In this section we look at 15 crystals of two elements, whose densities of states near the Fermi level were calculated with rev-vdW-DF2 in VASP and are given in the table below. The crystal structures used here had been relaxed beforehand with r2SCAN. We should add that the mean atomic mass does not come from the calculations, since it is fixed by the chemical formula alone.

| crystal | structure | DOS within 0.2 eV of the Fermi level (states/eV per atom) | mean atomic mass (u) |
|---|---|---|---|
| W3As4 | I4/mmm | 0.6 | 122 |
| PtGe2 | Pnnm | 0.4 | 113 |
| Ag3Sn | Pmmn | 0.3 | 111 |
| Ge3Sn5 | Cm | 0.1 | 101 |
| ScCd3 | P6_3/mmc | 0.6 | 96 |
| Cu4W | I4/m | 0.7 | 88 |
| Ni4W | I4/m | 0.9 | 84 |
| IrO2 | rutile | 0.5 | 75 |
| Ti3Sb | P6_3/mmc | 1.4 | 66 |
| NiGe | Pnma | 0.3 | 66 |
| VCu3 | Pmmn | 0.6 | 60 |
| V3Ge | Pm-3n | 1.6 | 56 |
| Si7Sn | P3m1 | 0.1 | 39 |
| VSi2 | P6_222 | 0.6 | 36 |
| Si4C | I-4m2 | 0.1 | 25 |

If we separate out the 3 crystals that contain tin, their mean density of states near the Fermi level comes to 0.2 states/eV per atom, compared with 0.7 states/eV per atom for the others. The mean atomic mass does not appear to follow the density of states near the Fermi level in any clear way across this table.